## Table of volume per atom and density for crystals that contain germanium

The data set covers 14 crystals that contain germanium. Their volume per atom and density are computed values, from r2SCAN calculations run in the unnamed plane-wave code. Mean atomic masses are included for reference and are derived from the formulae, not from the calculations.

| crystal | structure | volume per atom (Å³) | density (g/cm³) | mean atomic mass (u) |
|---|---|---|---|---|
| Hf3Ge2 | P4/mbm | 18.75 | 12.06 | 136 |
| GeSb4Te7 | P-3m1 | 33.00 | 6.09 | 121 |
| TlGe2 | P6/mmm | 26.34 | 7.35 | 117 |
| Ge2Sb2Te5 | P-3m1 | 30.87 | 6.14 | 114 |
| BeGeSb2 | P-4m2 | 25.42 | 5.31 | 81 |
| GeSe2 | I-42d | 28.11 | 4.54 | 77 |
| ScAgGe3 | cubic perovskite | 23.78 | 5.18 | 74 |
| BeCu2GeSe4 | I-4 | 20.25 | 5.38 | 66 |
| Ge3S | Cu3Au type | 19.02 | 5.46 | 62 |
| SiGe3 | R3m | 22.04 | 4.63 | 61 |
| GeS | Cmcm | 20.65 | 4.21 | 52 |
| Ge3N4 | P6_3/m | 12.33 | 5.27 | 39 |
| Si3Ge3N8 | P-6 | 11.31 | 4.34 | 30 |
| Ge3C3N8 | Pm | 9.45 | 4.59 | 26 |

As a rule, though not without exception, a higher density is accompanied by a higher mean atomic mass in this set. One counter-example is Ge3N4, whose density of 5.27 g/cm³ is higher than the 4.54 g/cm³ of GeSe2. Even so, its mean atomic mass is lower, at 39 u compared with 77 u.

GeSe2 is less dense than Ge3N4 although its atoms are heavier, because they take up more room: 28.11 Å³ per atom against 12.33 Å³. GeSe2 (4.54 g/cm³) and Ge3C3N8 (4.59 g/cm³) are almost matched in density, yet their mean atomic mass differs noticeably, at 77 u and 26 u respectively. At 12.06 g/cm³, the density of Hf3Ge2 is the highest in the table, whereas that of GeS, at 4.21 g/cm³, is the lowest.